Here we have calculated the maximum zone-centre phonon frequency without LO shift, mean nearest-neighbour distance and minimum direct gap for 7 crystals of two elements, using AM05 as the method and SIESTA as the program, and collected the results in a table.

\begin{tabular}{lrrr}
\hline
crystal & max. phonon at Γ, no LO shift (cm⁻¹) & mean nearest-neighbour distance (Å) & minimum direct gap (eV) \\
\hline
AgBr (rock salt) & 83.5 & 2.865 & 2.8 \\
SrBr2 (rutile) & 138.7 & 3.056 & 4.8 \\
CdS (rock salt) & 139.6 & 2.708 & 1.9 \\
CdTe (zinc blende) & 142.1 & 2.837 & 0.7 \\
CaF2 (fluorite) & 318.3 & 2.358 & 7.6 \\
GeO2 (Pbcn) & 771.6 & 1.892 & 1.3 \\
TiO2 (rutile) & 794.7 & 1.945 & 1.8 \\
\hline
\end{tabular}

As a rule of thumb for this table, a larger mean nearest-neighbour distance mostly comes with a lower maximum zone-centre phonon frequency without LO shift, even if not every pair of crystals follows it. An exception can be found in SrBr2 and AgBr. With 3.056 Å, SrBr2 has a larger mean nearest-neighbour distance than AgBr with 2.865 Å, yet its maximum zone-centre phonon frequency without LO shift (138.7 cm⁻¹) is higher than the maximum zone-centre phonon frequency without LO shift of AgBr (83.5 cm⁻¹). Reading down the column, we find that the mean nearest-neighbour distance is largest for SrBr2, at 3.056 Å, and smallest for GeO2, at 1.892 Å.